### Results for point defects in crystals that contain gold: change in volume per atom and distance to the site's neighbours

Here you find 8 point defects in crystals that contain gold, each with its change in volume per atom and distance to the site's neighbours. These numbers come from r2SCAN calculations run in VASP.

| crystal | crystal structure | defect | change in volume (%) | mean distance to neighbours (Å) |
|---|---|---|---|---|
| Li2GaAu | F-43m | Cd-doped, cell of 32 atoms | 1.8 | 2.786 |
| AuSn | NiAs type | 25% Pd | -5.0 | 2.785 |
| LaInAu | P-62m | Ag-doped, cell of 27 atoms | 0.2 | 3.015 |
| Au2Pb | cubic Laves | 25% Bi | 0.1 | 3.373 |
| AuSb2 | Pa-3 | 12.5% Bi | 1.4 | 2.892 |
| LiAu3 | Cu3Au type | 12.5% Pd | 0.8 | 2.874 |
| AuPd | R-3m | 25% Pt, +1% biaxial strain in the (0001) plane | -1.3 | 2.829 |
| Ga2Au | antifluorite | Sn-doped, cell of 24 atoms | 1.9 | 2.732 |

Sn-doped Ga2Au has the largest change in volume per atom of all entries (1.9 %), while AuSn with 25% Pd has the smallest (-5.0 %). The change in volume per atom does not follow the distance to the site's neighbours in any clear way in this set.